Listed below are 17 films with (001) faces that contain oxygen with their minimum direct gap, electron affinity and ionisation energy, each worked out in SIESTA 5.4.2 with PBE. The crystal structures had been relaxed beforehand with PBEsol.

```
crystal          crystal structure                    film  minimum direct gap (eV)  electron affinity (eV)  ionisation energy (eV)
KClO4(001)                    Pnma                   3.6 Å                      5.9                    1.14                     7.1
La2SO6(001)                   C2/c                   4.0 Å                      4.8                    0.35                     5.1
ZrO2(001)                 P4_2/mnm                   9.7 Å                      3.8                    2.02                     5.8
ZrGeO4(001)                 I4_1/a                   7.9 Å                      3.8                    3.54                     7.3
LaScO3(001)                   Pnma                   8.5 Å                      3.6                    1.88                     5.4
ZrHfO4(001)                   P2_1                  10.4 Å                      3.4                    1.02                     4.4
NaVO3(001)                    C2/c                  11.1 Å                      3.0                    3.61                     6.6
MgGeO3(001)                   C2/c                   5.1 Å                      2.9                    3.37                     6.2
TiGeO4(001)                P-42_1m                   5.9 Å                      2.8                    4.92                     7.7
HfTiO4(001)                   P2_1                  15.2 Å                      2.8                    1.19                     3.9
KAgSiO3(001)                  C2/c                  10.0 Å                      2.4                    1.54                     3.8
Al4GeO8(001)                  C2/m                  22.7 Å                      2.1                    4.58                     6.6
TaNO(001)                     C2/m                   6.4 Å                      2.0                    3.99                     5.9
ZnSnO3(001)                   C2/m                  15.1 Å                      1.8                    5.78                     7.5
SnSO(001)                    P2_13                   8.6 Å                      0.7                    5.17                     5.9
Zn3W3Se4O8(001)                  –  7 Å, Se at the surface                      0.7                    4.52                     4.8
RuWO4(001)                 P-42_1m                   5.7 Å                      0.5                    4.73                     5.1
```

If you sort the crystals by electron affinity, the minimum direct gap generally falls as you go, if not at every single step. ZrGeO4(001) goes against this: its electron affinity is larger than that of HfTiO4(001) (3.54 eV against 1.19 eV), yet its minimum direct gap is larger (3.8 eV against 2.8 eV). NaVO3(001) is a further exception. Its electron affinity is larger than that of KAgSiO3(001) (3.61 eV against 1.54 eV), yet its minimum direct gap is larger than that of KAgSiO3(001) (3.0 eV against 2.4 eV).